The density of states near the Fermi level and maximum atomic spin moment of 11 crystals of three elements were computed at the PBE level with GPAW. The table below collects the results. All structures used here had been relaxed beforehand with PBEsol. The mean atomic mass was not a result of the calculations. It followed directly from the formula.

| crystal | DOS within 0.2 eV of the Fermi level (states/eV per atom) | mean atomic mass (u) | max. spin moment of an atom (μB) |
|---|---|---|---|
| MnFePd6 (Fm-3m) | 0.76 | 93.7 | 3.8 |
| MnCo2Si (Heusler) | 0.30 | 50.2 | 2.9 |
| LiTlFe2 (P6_3/mmc) | 0.83 | 80.8 | 2.4 |
| MnFeGe (P6_3/mmc) | 0.76 | 61.1 | 2.3 |
| Co2NiPd (P2_1/m) | 0.94 | 70.7 | 1.8 |
| FeNiB (Fmmm) | 0.83 | 41.8 | 1.6 |
| Co3NiIr2 (C2/m) | 1.30 | 103.3 | 1.6 |
| NbVO4 (Cmmm) | 0.55 | 34.6 | 1.5 |
| Co3Ir3W2 (Amm2) | 0.65 | 140.1 | 0.6 |
| Al2CoNi (Pm) | 0.64 | 42.9 | 0.5 |
| V3PtSi4 (Pm) | 0.85 | 57.5 | 0.5 |

No clear relation between mean atomic mass and maximum atomic spin moment was seen in this table. Of the entries, 3 contain manganese. Their mean maximum atomic spin moment was 3.0 μB, compared with 1.3 μB for the others.